Table of point defects in crystals that contain oxygen with computed distance to the site's neighbours and change in volume per atom

For 8 point defects in crystals that contain oxygen, we calculated distance to the site's neighbours and change in volume per atom with SevenNet-l3i5+D3(BJ) as implemented in SevenNet, and the results are collected below.

```
crystal     crystal structure                      defect  mean distance to neighbours (Å)  change in volume (%)
Mg4ZnO5                  C2/m  Cl-doped, cell of 30 atoms                            2.331                  5.58
ZrTiPb2O6                I4mm  Sb-doped, cell of 40 atoms                            2.158                 -0.43
MgZnO2                 Pmc2_1   Y-doped, cell of 32 atoms                            2.156                  2.52
Ba2ScNbO6               Fm-3m  Hf-doped, cell of 40 atoms                            2.081                  0.72
ZrTi2Pb3O9                 Pm                     5.56% N                            2.069                  0.60
Sr2HfSnO6                I4/m  Ga-doped, cell of 40 atoms                            2.028                 -0.96
SrTi2PbO6                Pmm2                     8.33% N                            1.992                 -0.30
Hf2SiSnO8               I-4m2   V-doped, cell of 24 atoms                            1.945                 -2.31
```

Of all entries, Cl-doped Mg4ZnO5 has the largest change in volume per atom, at 5.58 %, and V-doped Hf2SiSnO8 the smallest, at -2.31 %. As a rule, crystals with a larger change in volume per atom here also have a larger distance to the site's neighbours, though not every pair follows it. The tendency does not hold for Hf-doped Ba2ScNbO6 compared with Sb-doped ZrTiPb2O6. Although the change in volume per atom of Hf-doped Ba2ScNbO6 is larger, at 0.72 % against -0.43 %, its distance to the site's neighbours of 2.081 Å is smaller than the 2.158 Å of Sb-doped ZrTiPb2O6.